### Elastic constant C11, density and elastic constant C44 across crystals that contain lithium

Tabulated are calculated elastic constant C11, density and elastic constant C44 (LDA, GPAW 26.7.0) for 10 crystals that contain lithium. Volumes from LDA are usually slightly smaller than measured, making densities slightly too high.

```
crystal              C11 (GPa)  density (g/cm³)  C44 (GPa)
CaLi2 (cubic Laves)         27              1.2        8.6
CaLiAs (P-6m2)             116              3.3       18.5
Li3Cd (Fm-3m)               32              3.3       23.4
Li3As (P6_3/mmc)            99              2.6       23.5
LiYS2 (R-3m)               128              3.5       26.9
LiGaSe2 (I-42d)             58              4.4       27.2
NaLi2As (Heusler)           70              3.0       36.4
Li2InAg (F-43m)             70              6.0       44.9
Li2InAu (F-43m)             82              8.4       47.4
LiAu3 (Cu3Au type)         179             15.9       51.6
```

The density is highest for LiAu3, at 15.9 g/cm³, and lowest for CaLi2, at 1.2 g/cm³. Crystals with a higher elastic constant C44 mostly have a higher density as well.

One departure: Li3As exceeds CaLiAs in elastic constant C44 (23.5 GPa against 18.5 GPa), while its density of 2.6 g/cm³ is lower than the 3.3 g/cm³ of CaLiAs. NaLi2As and LiYS2 also deviate, since NaLi2As has the higher elastic constant C44 (36.4 GPa vs. 26.9 GPa) but the lower density (3.0 g/cm³ vs. 3.5 g/cm³).